# Films that contain zinc: band gap and ionisation energy

For 14 films that contain zinc, the table gives the band gap and ionisation energy as calculated with PBEsol+D3(BJ). The calculations were run in GPAW 26.7.0. These values were computed on structures that had already been relaxed with PBEsol.

```
crystal	crystal structure	film	band gap (eV)	ionisation energy (eV)
LiZnP(110)	–	8 Å, Li at the surface	1.276	4.05
KLiZnS2(100)	I-4m2	5.9 Å	1.388	4.52
Zn2Hg2TeS3(11-20)	–	8 Å, Te at the surface	1.473	5.45
ZnSiN2(11-20)	P3m1	6.1 Å	1.340	5.45
MgZnTe2(11-20)	P3m1	11.0 Å	2.082	5.54
ZnBe3Cd2Te3Se3(10-10)	P31m	6.1 Å	2.117	5.66
ZnCdSeS(11-20)	R3m	8.1 Å	1.748	5.88
ZnCd2SeS2(100)	Imm2	4.1 Å	2.162	5.89
ZnHgS2(11-20)	P3m1	7.9 Å	1.566	5.93
MgZn3O4(11-20)	P3m1	8.1 Å	1.644	5.94
MgZn2SeS2(11-20)	P3m1	5.9 Å	2.526	5.98
Zn3HgS4(010)	Cm	5.8 Å	2.166	6.11
ZnS(11-20)	wurtzite	5.7 Å	2.794	6.23
ZnSiO3(100)	C2/m	17.6 Å	1.483	6.32
```

Looking down the columns, the crystals with the larger band gap usually also have the higher ionisation energy. This does not hold for ZnCd2SeS2(100) and ZnSiO3(100). Although ZnCd2SeS2(100) has a larger band gap, 2.162 eV against 1.483 eV, its ionisation energy of 5.89 eV is lower than the 6.32 eV of ZnSiO3(100). The same happens with MgZnTe2(11-20) and ZnHgS2(11-20). Although MgZnTe2(11-20) has a larger band gap than ZnHgS2(11-20) (2.082 eV versus 1.566 eV), it has an ionisation energy of 5.54 eV, which is lower than the 5.93 eV found for ZnHgS2(11-20). Of all the crystals here, ZnS(11-20) has the largest band gap (2.794 eV), while LiZnP(110) has the smallest (1.276 eV).